The following table covers 9 crystals that contain oxygen. It shows their calculated volumes per atom, obtained with PET-OMat-S in UPET 0.3.1. One column needs no calculation at all. The mean atomic mass comes straight from the chemical formula.

```
crystal     structure  mean atomic mass (u)  volume per atom (Å³)
Li2CuO2          Immm                 21.88                 10.04
ZnNi2O4        I4_1/a                 35.25                 10.21
WMoSO9           P2/m                 37.99                 13.50
TaVO5          P2_1/m                 44.56                 13.33
Ba3SrNi4O8       Imm2                 53.90                 15.87
Zn4TeO3         P-43m                 54.64                 15.78
LiLaTa2O7       I-4m2                 56.34                 13.97
LaNbSn2O6      P4/mmm                 56.52                 16.48
HfSnSO2        P4/mmm                 72.25                 17.45
```

For the volume per atom, the two ends of the range are HfSnSO2 and Li2CuO2. HfSnSO2 sits at the top with 17.45 Å³, and Li2CuO2 sits at the bottom with 10.04 Å³. The volume per atom and the mean atomic mass tend to move together. A crystal with a larger volume per atom usually has a higher mean atomic mass as well. Not every pair fits. Compare Ba3SrNi4O8 (volume per atom 15.87 Å³, mean atomic mass 53.90 u) with LiLaTa2O7 (volume per atom 13.97 Å³, mean atomic mass 56.34 u). The volume per atom is larger for Ba3SrNi4O8, and yet the mean atomic mass is lower. It is worth remembering that some of these crystals exist only on paper. Calculations of this kind cannot show whether all of them can be made.